**A table of band gap and effective electron mass for crystals of space group P6_3/mmc**

Here we look at 10 crystals of space group P6_3/mmc. For each one, the table gives the band gap and effective electron mass, calculated with r2SCAN+rVV10 using the unnamed code.

<table>
<tr><th>crystal</th><th>band gap (eV)</th><th>electron mass (mₑ)</th></tr>
<tr><td>Rb3Cr2Cl9</td><td>2.37</td><td>2.06</td></tr>
<tr><td>LuAuO2</td><td>2.72</td><td>0.61</td></tr>
<tr><td>Rb3Mo2Cl9</td><td>1.42</td><td>2.64</td></tr>
<tr><td>WS2</td><td>1.13</td><td>0.54</td></tr>
<tr><td>MoTe2</td><td>0.87</td><td>0.51</td></tr>
<tr><td>InTe</td><td>0.66</td><td>0.27</td></tr>
<tr><td>WTe2</td><td>0.97</td><td>0.43</td></tr>
<tr><td>InSe</td><td>0.85</td><td>0.11</td></tr>
<tr><td>ZnMoN2</td><td>0.50</td><td>0.53</td></tr>
<tr><td>Rb3W2Cl9</td><td>1.33</td><td>6.70</td></tr>
</table>

The effective electron mass spans a range from 0.11 mₑ for InSe up to 6.70 mₑ for Rb3W2Cl9. These are the smallest and largest values in the table. As a rule, crystals with a larger band gap also have a larger effective electron mass, though the rule does not hold in every case. LuAuO2 does not follow this pattern. Its band gap of 2.72 eV is larger than the 1.33 eV of Rb3W2Cl9, yet its effective electron mass, 0.61 mₑ, is smaller than that of Rb3W2Cl9 (6.70 mₑ). On average, the effective electron mass is 3.80 mₑ for the 3 crystals that contain chlorine and 0.43 mₑ for all the others. A simple series shows a clear trend. In Rb3Cr2Cl9 2.06 mₑ, Rb3Mo2Cl9 2.64 mₑ, Rb3W2Cl9 6.70 mₑ, one element is replaced by the next one down its group, and each replacement raises the effective electron mass.